Each row of the table is one of 13 crystals of space group Cm, and the columns give the mean nearest-neighbour distance, band gap, density and formation energy. All values come from calculations with PBEsol, run in VASP 6.6.1.

\begin{tabular}{lrrrr}
\hline
crystal & mean nearest-neighbour distance (Å) & band gap (eV) & density (g/cm³) & formation energy (eV/atom) \\
\hline
Si2Ge3Sn3 & 2.5231 & 0.00 & 4.99 & 0.084 \\
SiGe8Sn & 2.4488 & 0.00 & 5.14 & 0.026 \\
GaIn4Sb4P & 2.6461 & 0.00 & 5.56 & -0.093 \\
Ga2InSb2As & 2.5644 & 0.00 & 5.58 & -0.125 \\
Al2Ga4Sb3N3 & 2.1159 & 0.00 & 5.65 & -0.204 \\
TaWMo2As6 & 2.5264 & 0.00 & 9.67 & -0.292 \\
Cd4Hg3Te6Se & 2.7675 & 0.00 & 6.72 & -0.292 \\
ZrHfSi3Ge & 2.5770 & 0.00 & 7.17 & -0.682 \\
Cs2RbKS6 & 2.5695 & 1.38 & 3.20 & -0.856 \\
K4Sb3Br3 & 3.0619 & 0.00 & 3.51 & -0.941 \\
Al2B3N5 & 1.5579 & 2.44 & 2.96 & -1.142 \\
KPH2SeO3 & 1.5359 & 3.86 & 2.80 & -1.545 \\
Hf2WMoO10 & 1.8844 & 0.39 & 6.99 & -2.647 \\
\hline
\end{tabular}

- Si2Ge3Sn3 has the highest formation energy in this set, 0.084 eV/atom, while Hf2WMoO10 has the lowest, -2.647 eV/atom.
- Crystals with a higher formation energy mostly have a smaller band gap, though not in every case.
- Al2B3N5 and Hf2WMoO10 go against this tendency. The formation energy of Al2B3N5 (-1.142 eV/atom) is higher than that of Hf2WMoO10 (-2.647 eV/atom), yet its band gap (2.44 eV) is larger than the band gap of Hf2WMoO10 (0.39 eV).
- The mean formation energy is -0.141 eV/atom for the 3 crystals that contain gallium and -0.829 eV/atom for all the others.